### Crystals of space group R-3m compared by mean nearest-neighbour distance, Fermi velocity and density

These 14 crystals of space group R-3m are listed with their mean nearest-neighbour distance, Fermi velocity and density, which we calculated with PBE in VASP 6.6.1.

| crystal | mean nearest-neighbour distance (Å) | mean Fermi velocity (×10⁵ m/s) | density (g/cm³) |
|---|---|---|---|
| MnCoS2 | 2.4158 | 4.32 | 5.053 |
| BaZrS2 | 2.7793 | 3.90 | 5.144 |
| AgPt | 2.8178 | 8.23 | 15.343 |
| HgPbSe2 | 2.9704 | 4.48 | 8.663 |
| PdBi | 2.9101 | 8.97 | 11.567 |
| Ni3Cu | 2.4853 | 2.43 | 8.941 |
| CrNi3 | 2.4906 | 2.40 | 8.599 |
| MgSiSb2 | 2.8525 | 7.00 | 5.027 |
| ZrVSi2 | 2.5192 | 2.90 | 4.908 |
| InAg | 3.0089 | 12.10 | 8.588 |
| Ti2CN | 2.1426 | 5.87 | 5.116 |
| Ni3Pd | 2.5015 | 2.51 | 9.613 |
| TiCu | 2.7125 | 3.25 | 6.352 |
| VFeN2 | 2.0185 | 2.51 | 6.732 |

As the Fermi velocity goes up, the mean nearest-neighbour distance mostly goes up with it. Take Ti2CN and ZrVSi2: the Fermi velocity is higher for Ti2CN (5.87 ×10⁵ m/s against 2.90 ×10⁵ m/s), but the mean nearest-neighbour distance is smaller (2.1426 Å against 2.5192 Å). The highest Fermi velocity belongs to InAg, at 12.10 ×10⁵ m/s, and the lowest Fermi velocity to CrNi3, at 2.40 ×10⁵ m/s. For the 3 crystals that contain nickel, the mean Fermi velocity comes to 2.45 ×10⁵ m/s. The others average 5.78 ×10⁵ m/s.